### Formation energy, net spin moment per atom and density of states near the Fermi level for a set of crystals that contain selenium

In this exercise we examine 6 crystals that contain selenium. The table reports their formation energy, net spin moment per atom and density of states near the Fermi level, each calculated with rev-vdW-DF2 as implemented in VASP.

```
crystal   structure  formation energy (eV/atom)  net moment per atom (μB)  DOS within 0.2 eV of the Fermi level (states/eV per atom)
VCrSe2S2       P3m1                     -0.7591                      0.12                                                       0.37
Zr2VSe6       P-3m1                     -1.1016                      0.12                                                       0.35
VMoTe3Se       P3m1                     -0.3599                      0.14                                                       0.35
TaFeSe4       P-6m2                     -0.5155                      0.25                                                       0.71
CrPSe3         C2/m                     -0.2340                      0.55                                                       0.37
V2TeSe2         R3m                     -0.4375                      0.77                                                       1.23
```

On the whole, crystals with a larger net spin moment per atom also have a higher formation energy. One exception is TaFeSe4. Its net spin moment per atom of 0.25 μB exceeds the 0.14 μB of VMoTe3Se, while its formation energy, at -0.5155 eV/atom, is lower than that of VMoTe3Se, at -0.3599 eV/atom. The highest formation energy in the table belongs to CrPSe3 (-0.2340 eV/atom), the lowest to Zr2VSe6 (-1.1016 eV/atom).